### Results on mean nearest-neighbour distance, minimum direct gap and density for crystals of space group P4/nmm

For 17 crystals of space group P4/nmm, mean nearest-neighbour distance, minimum direct gap and density were calculated with CP2K 2026.2 at the LDA level, and the results are collected below. The mean atomic mass is not a calculated result but follows from the formula.

| crystal | mean nearest-neighbour distance (Å) | minimum direct gap (eV) | density (g/cm³) | mean atomic mass (u) |
|---|---|---|---|---|
| KMgBi | 3.17 | 0.6 | 4.7 | 90.79 |
| SnPbTe2 | 3.13 | 0.2 | 7.7 | 145.28 |
| NaMgSb | 2.95 | 1.1 | 3.6 | 56.35 |
| KMgP | 2.85 | 1.7 | 2.2 | 31.46 |
| PbClF | 2.66 | 3.1 | 7.7 | 87.22 |
| LaSF | 2.65 | 1.2 | 5.8 | 63.32 |
| BiBrO | 2.60 | 2.2 | 8.4 | 101.63 |
| BiClO | 2.56 | 2.7 | 8.0 | 86.81 |
| CaClF | 2.51 | 5.6 | 3.3 | 31.51 |
| LaBiS2O | 2.51 | 0.8 | 6.5 | 85.60 |
| CuBiSeO | 2.40 | 0.3 | 9.1 | 91.87 |
| ZrSO | 2.34 | 0.6 | 5.9 | 46.43 |
| CdSnO2 | 2.21 | 1.1 | 7.0 | 65.78 |
| MgSn2O3 | 2.14 | 1.3 | 5.1 | 51.62 |
| MgCdO2 | 2.11 | 1.5 | 6.2 | 42.18 |
| KLaTiO4 | 2.10 | 2.5 | 5.1 | 41.41 |
| GeO | 2.04 | 1.7 | 5.6 | 44.31 |

Looking across the table, mean atomic mass and density tend to rise together, although the trend is not strict. For KMgBi and MgCdO2, things go the other way: KMgBi leads in mean atomic mass with 90.79 u against 42.18 u, but its density is lower, at 4.7 g/cm³ compared with 6.2 g/cm³. Since density is mean atomic mass divided by volume per atom, the larger volume per atom of KMgBi (31.78 Å³ against 11.25 Å³ for MgCdO2) makes it the less dense of the two, despite its heavier atoms. NaMgSb and GeO also go against the tendency. Although the mean atomic mass of NaMgSb is higher (56.35 u against 44.31 u), its density of 3.6 g/cm³ is lower than the 5.6 g/cm³ found for GeO. The lower density of NaMgSb compared with GeO comes from the volume per atom, 26.23 Å³ against 13.10 Å³. That outweighs the heavier atoms of NaMgSb, since density is mean atomic mass divided by volume per atom.